For 6 crystals of three elements the effective electron mass and band gap were computed with mBJ, using VASP 6.6.1, and the results are listed below. The atomic positions and cell shapes were taken from a prior rev-vdW-DF2 relaxation. Unlike the other columns, the mean atomic mass does not depend on the calculations. It is given by the formula.

```
crystal  structure  electron mass (mₑ)  band gap (eV)  mean atomic mass (u)
NiSnI6          R3                 1.3          0.989                117.35
BiFeO3        P4mm                 2.5          2.393                 62.56
SrSnO2        P4mm                 0.6          1.263                 59.58
GeSnS4       P-3m1                 0.5          1.390                 53.26
B3AsN2          Cm                 0.5          1.644                 22.56
B3PN2           Cm                 0.5          1.987                 15.24
```

Crystals with a larger effective electron mass tend to have a higher mean atomic mass as well, though this is a tendency rather than a strict rule. An example that does not fit is BiFeO3 against NiSnI6: 2.5 mₑ against 1.3 mₑ in effective electron mass, but 62.56 u against 117.35 u in mean atomic mass, so the mean atomic mass of BiFeO3 is lower.